Mean nearest-neighbour distance and Fermi velocity of crystals that contain mercury

The following table gives the mean nearest-neighbour distance and Fermi velocity of 7 crystals that contain mercury, as calculated with rev-vdW-DF2 in VASP.

```
crystal	mean nearest-neighbour distance (Å)	mean Fermi velocity (×10⁵ m/s)
HgCl (CsCl type)	3.115	4.0
HgSbAs (R3m)	2.904	6.3
HgSnTeS (Amm2)	2.813	7.1
HgS (Cmcm)	2.678	6.7
HgSnPN (P-6m2)	2.504	3.6
HgF (zinc blende)	2.433	5.8
HgTe2C (R3m)	2.413	4.5
```

The Fermi velocity ranged from 3.6 ×10⁵ m/s for HgSnPN to 7.1 ×10⁵ m/s for HgSnTeS. The mean nearest-neighbour distance did not follow the Fermi velocity in any recognizable way among these crystals.